### The mean nearest-neighbour distance and surface energy of films that contain silicon

The table below lists the mean nearest-neighbour distance and surface energy of 9 films that contain silicon, all of which were calculated with PET-MAD-S 1.6 in UPET.

```
crystal          crystal structure   film  mean nearest-neighbour distance (Å)  surface energy (J/m²)
K2SiPbTe4(010)                C2/m  6.3 Å                                2.891                   0.17
ZrTiSi2Ge2(100)                 C2  6.5 Å                                2.572                   1.53
ZrSi(100)                     Pnma  3.5 Å                                2.546                   2.45
Si9C(11-20)                    R3m  3.7 Å                                2.131                   1.00
LaCu2Si2(100)               I4/mmm  8.3 Å                                2.499                   1.44
W2SiGe3(010)                  Amm2  4.7 Å                                2.551                   1.70
HfSi(100)                     Pnma  6.8 Å                                2.531                   2.76
TiIrSi2(010)                P2_1/m  4.0 Å                                2.486                   1.63
PtIrSi2(100)                Pmn2_1  7.1 Å                                2.338                   1.92
```

No consistent trend links the mean nearest-neighbour distance to the surface energy across these crystals. Among these crystals, K2SiPbTe4(010) has the largest mean nearest-neighbour distance, at 2.891 Å, while Si9C(11-20) has the smallest, at 2.131 Å.